For 8 crystals that contain zinc, the formation energy, bulk modulus, shear modulus and density were calculated with SevenNet-l3i5 in SevenNet 0.13.0. The results are given in the following table.

| crystal | formation energy (eV/atom) | bulk modulus (GPa) | shear modulus (GPa) | density (g/cm³) |
|---|---|---|---|---|
| MgZnHg2Te4 (I-4) | −0.418 | 36 | 13.8 | 6.0 |
| ZnCdNiSn (P3m1) | −0.069 | 59 | 15.3 | 7.5 |
| ZnTe (zinc blende) | −0.487 | 45 | 19.3 | 5.4 |
| MgZn2Cd3O6 (Cm) | −1.399 | 105 | 26.9 | 5.6 |
| Ca2MgZn3O6 (R3) | −2.068 | 98 | 29.4 | 3.9 |
| Mg3ZnSe4 (P4/mmm) | −1.010 | 67 | 33.3 | 4.6 |
| Ca4ZnO5 (R-3m) | −2.602 | 111 | 40.1 | 3.8 |
| MgZnSi2O6 (R3) | −2.411 | 186 | 91.6 | 4.4 |

- At 7.5 g/cm³, the density of ZnCdNiSn is the highest in this set. That of Ca4ZnO5, at 3.8 g/cm³, is the lowest.
- The data indicate that formation energy and density tend to increase together. A higher formation energy is mostly accompanied by a higher density.
- This does not hold for ZnTe and MgZn2Cd3O6. The formation energy is −0.487 eV/atom for ZnTe and −1.399 eV/atom for MgZn2Cd3O6, whereas the density is 5.4 g/cm³ for ZnTe and 5.6 g/cm³ for MgZn2Cd3O6, so that the density of ZnTe is lower.
- For the 4 crystals in the table that contain oxygen, the mean density amounts to 4.4 g/cm³. The remaining crystals average 5.9 g/cm³.